We calculated the minimum direct gaps of 16 crystals of space group P6_3/mmc that contain oxygen with HSE06@PBE, using GPAW, and collect the values below. The crystal structures had been relaxed with PBEsol before these calculations. The mean atomic mass is not a result of the calculations. It follows directly from the formula.

| crystal | minimum direct gap (eV) | mean atomic mass (u) |
|---|---|---|
| AlBiO3 | 2.8 | 56.79 |
| NaGaO2 | 2.9 | 31.18 |
| GaInO3 | 3.4 | 46.51 |
| CsInO2 | 3.6 | 69.93 |
| BaO | 3.6 | 76.66 |
| NaO | 3.9 | 19.49 |
| CsO | 3.9 | 74.45 |
| RbO | 4.2 | 50.73 |
| KO | 4.3 | 27.55 |
| AlInO3 | 4.3 | 37.96 |
| YAgO2 | 4.4 | 57.19 |
| LiO | 4.4 | 11.47 |
| LuGaO3 | 4.7 | 58.54 |
| BaZrO3 | 5.0 | 55.31 |
| BaGeO3 | 5.5 | 51.59 |
| LuAlO3 | 5.8 | 49.99 |

In these data, the minimum direct gap does not follow the mean atomic mass in any clear way. The minimum direct gap does not vary monotonically in the series LiO 4.4 eV, NaO 3.9 eV, KO 4.3 eV, RbO 4.2 eV, CsO 3.9 eV, in which only one element changes down a group.